## Films that contain gallium: computed electron affinity, ionisation energy and minimum direct gap

In the following table, 15 films that contain gallium are compared by their electron affinity, ionisation energy and minimum direct gap, each value calculated with LDA in VASP 6.6.1. Relaxed structures were taken from a prior step with PBE.

| crystal | crystal structure | film | electron affinity (eV) | ionisation energy (eV) | minimum direct gap (eV) |
|---|---|---|---|---|---|
| GaAlAs2(11-20) | R3m | 6.1 Å | 5.10 | 5.4 | 0.5 |
| GaIn2SbAs2(11-20) | P3m1 | 8.8 Å | 4.31 | 5.0 | 0.7 |
| CaAl2GaAs(11-20) | P3m1 | 4.2 Å | 3.80 | 4.4 | 0.7 |
| GaInSbAs(11-20) | P3m1 | 8.7 Å | 4.26 | 5.1 | 0.8 |
| LiGaAsI(11-20) | R3m | 12.4 Å | 4.25 | 5.2 | 1.0 |
| AlGaSbAs(11-20) | P3m1 | 8.5 Å | 4.23 | 5.3 | 1.0 |
| LiGaSe2(11-20) | R3m | 6.1 Å | 4.72 | 6.0 | 1.3 |
| AlGa2In2P5(11-20) | R3m | 8.0 Å | 4.29 | 5.6 | 1.5 |
| Ga2Ag2TeS3(110) | – | 8 Å, Te at the surface | 4.20 | 5.8 | 1.6 |
| AgGaS2(110) | – | 8 Å, S at the surface | 4.66 | 6.2 | 1.6 |
| AlGa4P5(100) | I-4m2 | 7.8 Å | 4.42 | 5.6 | 1.6 |
| GaAs(110) | zinc blende | 4.1 Å | 4.06 | 5.4 | 1.6 |
| GaAlN2(11-20) | P3m1 | 9.5 Å | 3.95 | 6.1 | 2.2 |
| ScGaO3(001) | C2/m | 11.7 Å | 4.58 | 6.9 | 2.4 |
| AlGaO3(100) | C2/m | 17.9 Å | 4.43 | 7.4 | 3.1 |

- At one end of the range lies AlGaO3(100), with a minimum direct gap of 3.1 eV. At the other lies GaAlAs2(11-20), with 0.5 eV.
- Where the minimum direct gap is larger, the ionisation energy is mostly higher too.
- An exception to the tendency is found in GaAs(110) and LiGaSe2(11-20), where the minimum direct gap is larger for GaAs(110) (1.6 eV versus 1.3 eV) while the ionisation energy of GaAs(110) is lower (5.4 eV versus 6.0 eV).
- Averaged over the 7 crystals that contain arsenic, the minimum direct gap is 0.9 eV. For the remaining crystals the mean is 1.9 eV.